The volume per atom and density of states near the Fermi level of 19 crystals of three elements are listed in the table below. All values were calculated at the PBEsol level with GPAW.

```json
[
  {"crystal": "NbGaSi2", "structure": "P2_1", "volume per atom (Å³)": 15.029, "DOS within 0.2 eV of the Fermi level (states/eV per atom)": 0.33},
  {"crystal": "CaAlSi", "structure": "P-6m2", "volume per atom (Å³)": 21.755, "DOS within 0.2 eV of the Fermi level (states/eV per atom)": 0.34},
  {"crystal": "Ag2PdSn", "structure": "Pm", "volume per atom (Å³)": 17.192, "DOS within 0.2 eV of the Fermi level (states/eV per atom)": 0.36},
  {"crystal": "TiMo2N3", "structure": "P-6m2", "volume per atom (Å³)": 9.733, "DOS within 0.2 eV of the Fermi level (states/eV per atom)": 0.37},
  {"crystal": "TiNbH4", "structure": "R-3m", "volume per atom (Å³)": 7.333, "DOS within 0.2 eV of the Fermi level (states/eV per atom)": 0.38},
  {"crystal": "LaIr2Si2", "structure": "I4/mmm", "volume per atom (Å³)": 17.277, "DOS within 0.2 eV of the Fermi level (states/eV per atom)": 0.40},
  {"crystal": "Al5Ni4Pt", "structure": "P4/mmm", "volume per atom (Å³)": 12.295, "DOS within 0.2 eV of the Fermi level (states/eV per atom)": 0.41},
  {"crystal": "Cu2AuSn", "structure": "P-6m2", "volume per atom (Å³)": 17.277, "DOS within 0.2 eV of the Fermi level (states/eV per atom)": 0.41},
  {"crystal": "TiVC2", "structure": "P4/mmm", "volume per atom (Å³)": 9.337, "DOS within 0.2 eV of the Fermi level (states/eV per atom)": 0.41},
  {"crystal": "VCrP2", "structure": "P-3m1", "volume per atom (Å³)": 12.413, "DOS within 0.2 eV of the Fermi level (states/eV per atom)": 0.48},
  {"crystal": "TaAlAs", "structure": "C2", "volume per atom (Å³)": 15.975, "DOS within 0.2 eV of the Fermi level (states/eV per atom)": 0.48},
  {"crystal": "CdHgSb", "structure": "half-Heusler", "volume per atom (Å³)": 26.539, "DOS within 0.2 eV of the Fermi level (states/eV per atom)": 0.53},
  {"crystal": "MnAl2Fe", "structure": "P4/mmm", "volume per atom (Å³)": 12.126, "DOS within 0.2 eV of the Fermi level (states/eV per atom)": 0.80},
  {"crystal": "Ti6GaAs", "structure": "P-6m2", "volume per atom (Å³)": 15.515, "DOS within 0.2 eV of the Fermi level (states/eV per atom)": 0.90},
  {"crystal": "TiAl2Rh", "structure": "P3m1", "volume per atom (Å³)": 15.239, "DOS within 0.2 eV of the Fermi level (states/eV per atom)": 0.96},
  {"crystal": "Nb3Ga2W3", "structure": "R32", "volume per atom (Å³)": 15.925, "DOS within 0.2 eV of the Fermi level (states/eV per atom)": 1.01},
  {"crystal": "ScTaFe", "structure": "Fmmm", "volume per atom (Å³)": 16.449, "DOS within 0.2 eV of the Fermi level (states/eV per atom)": 1.09},
  {"crystal": "Ta6GeSn", "structure": "Pm-3", "volume per atom (Å³)": 17.529, "DOS within 0.2 eV of the Fermi level (states/eV per atom)": 1.14},
  {"crystal": "TaNbMo4", "structure": "F-43m", "volume per atom (Å³)": 16.662, "DOS within 0.2 eV of the Fermi level (states/eV per atom)": 1.16}
]
```

- Within this set, the density of states near the Fermi level and the volume per atom appear to be unrelated.
- Among the crystals considered, TaNbMo4 has the highest density of states near the Fermi level, at 1.16 states/eV per atom, while the lowest density of states near the Fermi level, 0.33 states/eV per atom, is obtained for NbGaSi2.
- A mean density of states near the Fermi level of 0.97 states/eV per atom is obtained for the 4 crystals that contain tantalum, and one of 0.54 states/eV per atom for the remaining crystals.